Outward shift of the neighbours, gap between filled and empty levels and maximum shift of a host atom of point defects in crystals that contain magnesium

This section reports calculated outward shift of the neighbours, gap between filled and empty levels and maximum shift of a host atom for 7 point defects in crystals that contain magnesium. All values come from WC calculations carried out in SIESTA 5.4.2.

```
crystal     crystal structure                                                                         defect  mean outward shift of neighbours (Å)  gap between filled and empty levels (eV)  max. shift of a host atom (Å)
MgCdTe2                  P3m1                                            Cd-on-Mg antisite, cell of 36 atoms                                  0.02                                     1.326                            0.0
MgZnO2                 P4/mmm  Mg-on-Zn antisite, −0.75% biaxial strain in the (001) plane, cell of 32 atoms                                 -0.02                                     1.978                            0.0
Mg3Zn2CdO6               P3m1                              Zn-on-Mg antisite (site 2 of 3), cell of 36 atoms                                 -0.01                                     0.870                            0.0
Mg2Ge            antifluorite                                                   Mg vacancy, cell of 23 atoms                                  0.03                                     0.000                            0.1
MgZn2O3                  C2/m                                      O vacancy (site 2 of 4), cell of 23 atoms                                 -0.05                                     1.193                            0.2
MgCd2S3                  P3m1                                     S vacancy (next to 4 Cd), cell of 23 atoms                                 -0.40                                     1.461                            0.7
Mg2ZnCdTe4                 Cm                     Te vacancy (next to 1 Cd, 2 Mg and 1 Zn), cell of 31 atoms                                 -0.22                                     1.456                            1.3
```

The outward shift of the neighbours and the maximum shift of a host atom broadly move in opposite directions: entries whose outward shift of the neighbours is larger mostly have a maximum shift of a host atom that is smaller. One departure from the trend involves the Mg vacancy in Mg2Ge and the Mg-on-Zn antisite in MgZnO2. The outward shift of the neighbours is 0.03 Å for the Mg vacancy in Mg2Ge and -0.02 Å for the Mg-on-Zn antisite in MgZnO2, whereas the maximum shift of a host atom is 0.1 Å and 0.0 Å respectively, so the maximum shift of a host atom of the Mg vacancy in Mg2Ge is larger despite its larger outward shift of the neighbours. At 0.03 Å, the outward shift of the neighbours of the Mg vacancy in Mg2Ge exceeds that of every other entry, and at -0.40 Å, the outward shift of the neighbours of the S vacancy in MgCd2S3 is below all the rest.